**Calculated Debye temperature, shear modulus and Poisson's ratio of crystals of space group C2/c**

For 11 crystals of space group C2/c we calculated the Debye temperature, shear modulus and Poisson's ratio with SevenNet-0 in SevenNet, and the results are in the table below.

```
crystal,elastic Debye temperature (K),shear modulus (GPa),Poisson's ratio
Fe4B3,593.6,93.3,0.338
LuScSi2O7,530.5,64.4,0.314
Ca2TeO5,461.4,49.0,0.268
Sr2TeO5,397.7,46.6,0.277
Pd4B3,289.0,35.4,0.404
Ba2TeO5,294.6,30.5,0.327
LaScHf2O7,274.1,25.6,0.387
Li6Hf2S7,321.8,24.6,0.268
Li6Hf2Se7,241.2,20.1,0.270
Na3ICl2,212.1,10.1,0.265
Na3I2Cl,171.2,8.4,0.281
```

On the whole, the Debye temperature and the shear modulus go up together: a higher Debye temperature tends to come with a higher shear modulus. Li6Hf2S7 and Pd4B3 go the other way. Although the Debye temperature of Li6Hf2S7 (321.8 K) is higher than that of Pd4B3 (289.0 K), the shear modulus of Li6Hf2S7 (24.6 GPa) is lower than that of Pd4B3 (35.4 GPa). Replacing one element by the next one down its group lowers the shear modulus each time (Ca2TeO5 49.0 GPa, Sr2TeO5 46.6 GPa, Ba2TeO5 30.5 GPa).